## Calculated surface energy, density of states near the Fermi level and mean nearest-neighbour distance across films with (001) faces that contain copper

Here are 9 films with (001) faces that contain copper with their surface energy, density of states near the Fermi level and mean nearest-neighbour distance. None of these numbers were measured. They come from PBE calculations run in Quantum ESPRESSO 7.5.

| crystal | crystal structure | film | surface energy (J/m²) | DOS within 0.2 eV of the Fermi level (states/eV per atom) | mean nearest-neighbour distance (Å) |
|---|---|---|---|---|---|
| Cu2Sb(001) | P4/nmm | 18.5 Å | 0.41 | 0.339 | 2.61 |
| CuF2(001) | P2_1/c | 9.4 Å | 0.53 | 0.786 | 1.90 |
| MgCuAs(001) | P4/nmm | 19.0 Å | 0.55 | 0.084 | 2.63 |
| CuS(001) | Cmcm | 5.5 Å | 0.59 | 0.771 | 2.20 |
| Ni2CuSn(001) | Cmcm | 8.6 Å | 1.13 | 0.604 | 2.56 |
| AlCu3(001) | Pmmn | 9.0 Å | 1.29 | 0.313 | 2.56 |
| AlCu5(001) | P2/m | 6.3 Å | 1.34 | 0.339 | 2.57 |
| Cu(001) | fcc | 10.9 Å | 1.48 | 0.303 | 2.55 |
| Ti3Al2Cu(001) | P2/m | 13.6 Å | 1.74 | 0.925 | 2.68 |

In this set, the mean nearest-neighbour distance does not track the density of states near the Fermi level. The two seem unrelated. The density of states near the Fermi level ranges from 0.084 states/eV per atom for MgCuAs(001) up to 0.925 states/eV per atom for Ti3Al2Cu(001).